## Crystals of space group I-42d: band gaps

The following table gives band gaps for 7 crystals of space group I-42d. The values were obtained from vdW-DF-cx calculations performed with SIESTA 5.4.2. Prior to these calculations, all structures were relaxed using r2SCAN. The mean atomic mass is not a calculated result but follows directly from the chemical formula.

```json
[
  {"crystal": "CaGeH2O4", "mean atomic mass (u)": 22.34, "band gap (eV)": 4.385},
  {"crystal": "SrGeH2O4", "mean atomic mass (u)": 28.28, "band gap (eV)": 4.316},
  {"crystal": "BaGeH2O4", "mean atomic mass (u)": 34.50, "band gap (eV)": 4.377},
  {"crystal": "GePbH2O4", "mean atomic mass (u)": 43.23, "band gap (eV)": 3.896},
  {"crystal": "CdGeAs2", "mean atomic mass (u)": 83.72, "band gap (eV)": 0.000},
  {"crystal": "CdSnAs2", "mean atomic mass (u)": 95.24, "band gap (eV)": 0.000},
  {"crystal": "Hf2AlPt2Sb", "mean atomic mass (u)": 149.31, "band gap (eV)": 0.997}
]
```

- The group series CaGeH2O4 4.385 eV, SrGeH2O4 4.316 eV, BaGeH2O4 4.377 eV gives no uniform trend in band gap.
- As a rule, though not without exception, the crystals with a higher mean atomic mass show a smaller band gap.
- The tendency does not hold for Hf2AlPt2Sb and CdGeAs2. Although Hf2AlPt2Sb has a higher mean atomic mass (149.31 u, against 83.72 u for CdGeAs2), its band gap of 0.997 eV is larger than the 0.000 eV of CdGeAs2.